The numbers below are calculated, not measured: maximum atomic spin moment, formation energy and band gap on the k-point mesh for 9 crystals that contain oxygen, obtained with PBE+U in VASP. A gap below 0.1 eV counts as zero.

```
crystal,structure,max. spin moment of an atom (μB),formation energy (eV/atom),gap on the k-point mesh (eV)
MgGaCoO4,Imma,0.0,-2.19,2.2
V2CrCoO8,C2/m,3.1,-2.08,0.6
Y2MnO4,Cmce,4.5,-3.23,1.7
Ba3GaCoO6,R-3c,0.0,-2.47,2.7
V2ZnCoO7,C2,2.7,-2.08,2.1
ZnCrRhO4,P4_322,2.9,-1.81,1.2
Na14Co2O9,P-3,2.6,-1.47,1.0
Na5CoO4,Pmn2_1,3.0,-1.54,1.7
Li2La2Cr3O10,Immm,2.1,-2.64,0.6
```

Of all the entries, Y2MnO4 has the lowest formation energy (-3.23 eV/atom), while Na14Co2O9 has the highest (-1.47 eV/atom). Sorting by band gap on the k-point mesh doesn't put the formation energy values in any recognisable order for this table.

Not every crystal in this list can necessarily be made. Calculations of this kind cannot show that, and some of the entries exist only on paper.